Electron affinity, ionisation energy, band gap and net spin moment per atom of single layers

The electron affinity, ionisation energy, band gap and net spin moment per atom shown here for 7 single layers were obtained by calculation, with PBEsol as the method and VASP as the program.

| crystal | electron affinity (eV) | ionisation energy (eV) | band gap (eV) | net moment per atom (μB) |
|---|---|---|---|---|
| CrAlBr6 | 4.601 | 6.37 | 1.773 | 0.4 |
| CrBr3 | 4.573 | 6.12 | 1.544 | 0.8 |
| CdNiCl4 | 5.575 | 6.77 | 1.191 | 0.3 |
| Na2ReBr6 | 5.179 | 6.21 | 1.031 | 0.3 |
| NiCl2 | 5.398 | 6.33 | 0.934 | 0.7 |
| Zn3CoBr8 | 5.774 | 6.05 | 0.278 | 0.2 |
| CrSnTe3 | 4.681 | 4.83 | 0.151 | 0.6 |

There is a tendency here: where the ionisation energy is higher, the band gap is mostly larger as well. NiCl2 does not fit this tendency: its ionisation energy is higher than that of CrBr3 (6.33 eV against 6.12 eV), yet its band gap is smaller (0.934 eV against 1.544 eV). The highest ionisation energy in the table belongs to CdNiCl4, at 6.77 eV, and the lowest to CrSnTe3, at 4.83 eV. Grouping by whether they contain chromium, we find a mean ionisation energy of 5.77 eV for the 3 that do and 6.34 eV for those that do not.